The density and volume per atom listed here for 7 crystals of space group Pnma that contain oxygen are calculated values. We obtained them with PET-OMAD-S in UPET. The mean atomic mass in the table is not a result of the calculations. It follows directly from the formula.

```
crystal  density (g/cm³)  mean atomic mass (u)  volume per atom (Å³)
BaCO3               3.97                    39                16.504
SrCO3               3.47                    30                14.144
CaCO3               2.70                    20                12.301
LiCdPO4             4.39                    31                11.574
MgCO3               2.91                    17                 9.633
Ti2O3               5.40                    29                 8.845
Li2O                2.18                    10                 7.596
```

As a rule, the volume per atom is larger where the mean atomic mass is higher. This is a tendency, not a strict law. LiCdPO4 and SrCO3 are an example where the tendency fails: the mean atomic mass of LiCdPO4 is higher (31 u against 30 u), and still its volume per atom, 11.574 Å³, is smaller than the 14.144 Å³ found for SrCO3. If you separate the 4 crystals that contain carbon from the others, their mean volume per atom is 13.146 Å³, against 9.338 Å³ for the remainder. The largest volume per atom here is that of BaCO3, 16.504 Å³, and the smallest is that of Li2O, 7.596 Å³. Down one group of the periodic table, with everything else unchanged, the volume per atom rises step by step: MgCO3 9.633 Å³, CaCO3 12.301 Å³, SrCO3 14.144 Å³, BaCO3 16.504 Å³.